I calculated the density and mean nearest-neighbour distance of 10 crystals of space group F-43m that contain tellurium with PBEsol in VASP, and the results are in the table below.

| crystal | density (g/cm³) | mean nearest-neighbour distance (Å) |
|---|---|---|
| Co5CuTe8 | 8.0 | 2.4591 |
| Ni4CuAgTe8 | 7.5 | 2.5601 |
| Ta4InTe4Se4 | 8.3 | 2.6012 |
| SrLaAgTeO6 | 6.6 | 2.1533 |
| MoTeS | 6.5 | 2.5054 |
| Cd2TeSe | 5.7 | 2.6917 |
| HfTeS | 7.0 | 2.6412 |
| CaLaAgTeO6 | 6.1 | 2.1459 |
| Be4TeO7 | 4.2 | 1.6548 |
| NbTeS | 5.9 | 2.5694 |

In this table, the density and the mean nearest-neighbour distance are not related in any clear way. For the 3 crystals that contain oxygen, the average density is 5.6 g/cm³. For all the others it is 7.0 g/cm³. Ta4InTe4Se4 has the highest density in the table, 8.3 g/cm³, and Be4TeO7 the lowest, 4.2 g/cm³.